### Crystals of space group P3m1, computed elastic constant C11 and minimum optical phonon frequency

Calculations with PET-OMAD-S in UPET 0.3.1 were carried out for 16 crystals of space group P3m1. The table gives the resulting elastic constant C11 and minimum optical phonon frequency.

| crystal | C11 (GPa) | min. optical phonon at Γ (cm⁻¹) |
|---|---|---|
| MgCd2Te2Se | 62.9 | 25.81 |
| Ge5C7 | 301.8 | 34.17 |
| LuYO3 | 222.8 | 92.32 |
| Zn3HgTe2Se2 | 70.5 | 12.53 |
| AlBPN | 333.2 | 169.03 |
| Cu2AuI3 | 59.0 | 14.73 |
| MgZnSe2 | 78.5 | 47.32 |
| TaGeSnC | 125.7 | 55.02 |
| CuAgAuSn | 91.7 | 96.33 |
| ZnSiSb2 | 78.1 | 42.10 |
| Ga5InP6 | 130.4 | 39.38 |
| Cd2Hg2SeS3 | 77.1 | 21.29 |
| AlInSbN | 86.6 | 54.49 |
| ZrVWC3 | 502.4 | 119.30 |
| Zr2HfTaN4 | 460.1 | 50.99 |
| Mg2BeAsP | 122.2 | 112.53 |

There is a general tendency for the elastic constant C11 to be higher in crystals whose minimum optical phonon frequency is higher. The tendency does not hold for CuAgAuSn and Ge5C7. Although the minimum optical phonon frequency of CuAgAuSn is higher (96.33 cm⁻¹, compared with 34.17 cm⁻¹), its elastic constant C11 of 91.7 GPa is lower than the 301.8 GPa of Ge5C7. The mean minimum optical phonon frequency is 106.98 cm⁻¹ among the 3 crystals that contain phosphorus and 51.26 cm⁻¹ among those that do not.